The table lists the electron affinity, mean nearest-neighbour distance and ionisation energy of 15 films that contain phosphorus. We calculate all values with PBEsol in the unnamed code.

<table>
<tr><th>crystal</th><th>crystal structure</th><th>film</th><th>electron affinity (eV)</th><th>mean nearest-neighbour distance (Å)</th><th>ionisation energy (eV)</th></tr>
<tr><td>BaNaP(10-10)</td><td>P-62m</td><td>20.4 Å</td><td>1.8</td><td>3.04</td><td>2.37</td></tr>
<tr><td>Mg3P2(11-20)</td><td>P-3m1</td><td>8.3 Å</td><td>3.5</td><td>2.54</td><td>4.37</td></tr>
<tr><td>BaAgP(11-20)</td><td>P6_3/mmc</td><td>6.6 Å</td><td>3.5</td><td>2.70</td><td>3.56</td></tr>
<tr><td>In3AsP2(100)</td><td>Imm2</td><td>4.2 Å</td><td>3.7</td><td>2.51</td><td>5.29</td></tr>
<tr><td>GaInAsP(010)</td><td>Cm</td><td>4.1 Å</td><td>3.7</td><td>2.38</td><td>5.30</td></tr>
<tr><td>AlGaInSb2P(110)</td><td>C222_1</td><td>11.5 Å</td><td>3.7</td><td>2.56</td><td>4.43</td></tr>
<tr><td>AlGa2In3As3P3(010)</td><td>Cm</td><td>18.3 Å</td><td>4.1</td><td>2.44</td><td>4.87</td></tr>
<tr><td>AlGa3As2P2(010)</td><td>Cm</td><td>7.9 Å</td><td>4.2</td><td>2.36</td><td>5.27</td></tr>
<tr><td>In4AsP3(11-20)</td><td>P3m1</td><td>6.3 Å</td><td>4.3</td><td>2.54</td><td>5.44</td></tr>
<tr><td>GaAlP2(110)</td><td>I-42d</td><td>7.7 Å</td><td>4.4</td><td>2.33</td><td>5.59</td></tr>
<tr><td>Ta6SbAs2P3(11-20)</td><td>–</td><td>10 Å, Sb at the surface</td><td>4.4</td><td>2.52</td><td>4.44</td></tr>
<tr><td>AlGaPN(11-20)</td><td>R3m</td><td>10.3 Å</td><td>4.4</td><td>1.94</td><td>4.51</td></tr>
<tr><td>AsP(11-20)</td><td>–</td><td>9 Å, As at the surface</td><td>4.8</td><td>2.30</td><td>4.96</td></tr>
<tr><td>Al2GaInP4(11-20)</td><td>R3m</td><td>5.9 Å</td><td>5.0</td><td>2.36</td><td>5.55</td></tr>
<tr><td>RhP2(100)</td><td>P2_1/c</td><td>15.8 Å</td><td>5.2</td><td>2.23</td><td>5.28</td></tr>
</table>

At 5.2 eV, the electron affinity of RhP2(100) is the largest electron affinity in the table. The smallest electron affinity belongs to BaNaP(10-10), with 1.8 eV. The electron affinity and the mean nearest-neighbour distance mostly move in opposite directions: a larger electron affinity usually comes with a smaller mean nearest-neighbour distance. Compared with GaInAsP(010), In4AsP3(11-20) goes against the trend. It has a larger electron affinity, 4.3 eV instead of 3.7 eV, and still its mean nearest-neighbour distance of 2.54 Å is larger than the 2.38 Å of GaInAsP(010).